Each of the 8 crystals of space group C2/m below appears with its longitudinal speed of sound, Debye temperature and refractive index. The values come from calculations with PBEsol in VASP.

| crystal | longitudinal speed of sound (km/s) | elastic Debye temperature (K) | long-wavelength refractive index |
|---|---|---|---|
| YScAl2N4 | 8.7 | 743 | 2.86 |
| ScAl2Ag3O6 | 6.1 | 440 | 2.47 |
| Sc2O3 | 7.8 | 567 | 2.17 |
| Ba2Ag2O3 | 3.6 | 207 | 2.17 |
| Nb2O5 | 5.1 | 326 | 2.07 |
| ZrW2O8 | 3.3 | 266 | 1.99 |
| Si3GeO8 | 10.5 | 1023 | 1.91 |
| Li3AlGa2O6 | 7.5 | 709 | 1.88 |

The refractive index and the Debye temperature show no clear relation in this table. The refractive index ranges from 1.88 for Li3AlGa2O6 to 2.86 for YScAl2N4. The 3 crystals that contain scandium have a mean refractive index of 2.50, the others one of 2.00.